Crystals of three elements: effective electron mass and band gap

For 13 crystals of three elements, the effective electron mass and band gap were calculated with PBE in GPAW 26.7.0, and the results are collected in the table. The geometries come from an earlier relaxation with PBEsol. The mean atomic mass in the table is not a result of the calculations but follows directly from the chemical formula. As is usual for PBE, the calculated band gaps are likely somewhat smaller than measured ones.

```
crystal    structure  electron mass (mₑ)  mean atomic mass (u)  band gap (eV)
BaPbS2          R-3m               0.276                102.16          1.810
Ga3In5Se8         C2               0.308                 88.44          0.420
ZnHgS2        Pmn2_1               0.097                 82.52          0.621
MgZnSe2         P3m1               0.134                 61.91          1.673
ZnBeSe2          R3m               0.160                 58.08          2.351
Cu4BrCl3        P3m1               0.168                 55.05          0.384
TaNb2N5       Cmc2_1               0.398                 54.60          0.901
Cd2Sb2O7       Fd-3m               0.194                 52.76          0.638
MoTe3O12       Im-3m               0.311                 41.92          0.393
YNbO4           Cmmm               0.862                 40.97          2.342
CaBe2P2        P-3m1               0.407                 24.01          0.716
Li8PbO6          R-3               0.681                 23.91          2.632
Li4GeO4          P-1               0.589                 18.27          4.103
```

There is a tendency for the effective electron mass to be smaller where the mean atomic mass is higher. BaPbS2 and MgZnSe2 go against this tendency. The mean atomic mass of BaPbS2 is higher (102.16 u against 61.91 u), while its effective electron mass is larger: 0.276 mₑ against 0.134 mₑ. The same holds for Ga3In5Se8 and ZnBeSe2: although Ga3In5Se8 has a higher mean atomic mass, 88.44 u compared with 58.08 u, its effective electron mass (0.308 mₑ) is larger than that of ZnBeSe2 (0.160 mₑ). Grouping the table shows a mean effective electron mass of 0.130 mₑ among the 3 crystals that contain zinc and of 0.419 mₑ among the remainder.